### Shear modulus, minimum optical phonon frequency and maximum zone-centre phonon frequency without LO shift of crystals of space group P2/m

The table below lists shear modulus, minimum optical phonon frequency and maximum zone-centre phonon frequency without LO shift for 8 crystals of space group P2/m. All values are calculated, using PET-MAD-S 1.6 in UPET.

```
crystal     shear modulus (GPa)  min. optical phonon at Γ (cm⁻¹)  max. phonon at Γ, no LO shift (cm⁻¹)
ZrHfMo2N4                 169.1                               20                                 562.9
Ti6CN5                    159.6                              180                                 631.7
Zr2TiMoN4                 127.4                             -187                                 559.7
YInB2N4                    35.2                               86                                1699.7
KSc2AgS4                   21.0                              -37                                 346.6
KSc2AgSe4                  19.7                              -31                                 297.5
BaCaGa2Bi2                 16.6                               36                                 236.4
KSc2AgTe4                  13.2                              -34                                 263.6
```

- ZrHfMo2N4 has the highest shear modulus, at 169.1 GPa. KSc2AgTe4 has the lowest, at 13.2 GPa.
- If you sort by shear modulus, the maximum zone-centre phonon frequency without LO shift mostly rises along with it. A higher shear modulus tends to mean a higher maximum zone-centre phonon frequency without LO shift.
- The trend breaks for ZrHfMo2N4 and YInB2N4. Their shear moduli are 169.1 GPa and 35.2 GPa, their maximum zone-centre phonon frequencies without LO shift 562.9 cm⁻¹ and 1699.7 cm⁻¹. So ZrHfMo2N4 has the higher shear modulus but a lower maximum zone-centre phonon frequency without LO shift.
- Look at KSc2AgS4 21.0 GPa, KSc2AgSe4 19.7 GPa, KSc2AgTe4 13.2 GPa. One element goes down its group, and the shear modulus goes down every time.
- I split the table. The 4 crystals that contain nitrogen average 122.8 GPa in shear modulus. The remaining ones average 17.6 GPa.

About the phonon table: negative frequencies there are really imaginary frequencies. They show that this form of the structure is not stable.